Crystals that contain oxygen: calculated maximum zone-centre phonon frequency without LO shift, minimum optical phonon frequency and density

For this exercise we take 10 crystals that contain oxygen and tabulate their maximum zone-centre phonon frequency without LO shift, minimum optical phonon frequency and density, values that were calculated with vdW-DF-cx using SIESTA 5.4.2.

```
crystal,structure,"max. phonon at Γ, no LO shift (cm⁻¹)",min. optical phonon at Γ (cm⁻¹),density (g/cm³)
MgCoO2,P3m1,563.1,119.0,4.05
TiGeO3,cubic perovskite,577.9,-220.2,4.87
NbAlO4,P2_12_12,826.1,141.4,4.97
ZrO2,fluorite,568.0,264.4,6.22
SnO2,P4_2/nmc,682.5,75.0,7.09
YAlO3,P3m1,698.2,149.9,4.64
ZrGeO4,P-4m2,702.3,-42.2,5.87
TaBiO4,Cmmm,764.0,-103.3,8.73
LiCoO2,R-3m,577.6,278.9,5.04
MgZnO2,P4/mmm,488.8,177.0,5.17
```

In this set of crystals, knowing the density tells us little about the maximum zone-centre phonon frequency without LO shift. The crystals NbAlO4 and LiCoO2 have nearly the same density, 4.97 g/cm³ and 5.04 g/cm³, yet their maximum zone-centre phonon frequency without LO shift differs clearly: 826.1 cm⁻¹ against 577.6 cm⁻¹.

In the table of phonon frequencies, a negative entry should not be read as a frequency below zero. It is the usual way of writing an imaginary frequency, and an imaginary frequency tells us that the structure is not stable in this form.